The volume per atom and minimum direct gap of 12 crystals that contain nitrogen were computed with Quantum ESPRESSO, using LDA, and are shown in the following table. Mind that the mean atomic mass is not calculated here. It is fixed by the chemical formula.

| crystal | structure | mean atomic mass (u) | volume per atom (Å³) | minimum direct gap (eV) |
|---|---|---|---|---|
| In5BN6 | P31m | 55.75 | 12.94 | 0.231 |
| ScAlN2 | P4/mmm | 24.99 | 9.69 | 0.524 |
| Sc3InN4 | Cmmm | 38.21 | 11.20 | 0.644 |
| YInN2 | P3m1 | 57.94 | 16.01 | 0.721 |
| YScGaN3 | P3m1 | 40.93 | 11.30 | 1.657 |
| MgSiN2 | R3m | 20.10 | 10.57 | 1.829 |
| YAlN2 | R-3m | 35.98 | 11.05 | 1.959 |
| Ge3N4 | P6_3/m | 39.13 | 12.11 | 2.372 |
| Al5InN6 | P-3m1 | 27.81 | 8.79 | 3.525 |
| Si5GeN8 | I-4 | 23.22 | 9.64 | 3.924 |
| SiGeN2O | P2_1 | 28.95 | 12.64 | 3.983 |
| AlB5N6 | Cm | 13.76 | 6.46 | 5.466 |

The volume per atom ranges from 6.46 Å³ for AlB5N6 to 16.01 Å³ for YInN2. As a rule, the volume per atom is larger where the mean atomic mass is higher, though the rule is not strict. Compare Al5InN6 with MgSiN2. The mean atomic mass of Al5InN6 is higher (27.81 u against 20.10 u), while its volume per atom is smaller (8.79 Å³ against 10.57 Å³), contrary to the tendency. Sc3InN4 and SiGeN2O form a further exception. Of the two, Sc3InN4 has the higher mean atomic mass, 38.21 u versus 28.95 u for SiGeN2O. Its volume per atom, however, is smaller: 11.20 Å³ for Sc3InN4 and 12.64 Å³ for SiGeN2O. The 4 crystals that contain aluminium have a mean volume per atom of 9.00 Å³. For the others, the mean is 12.05 Å³.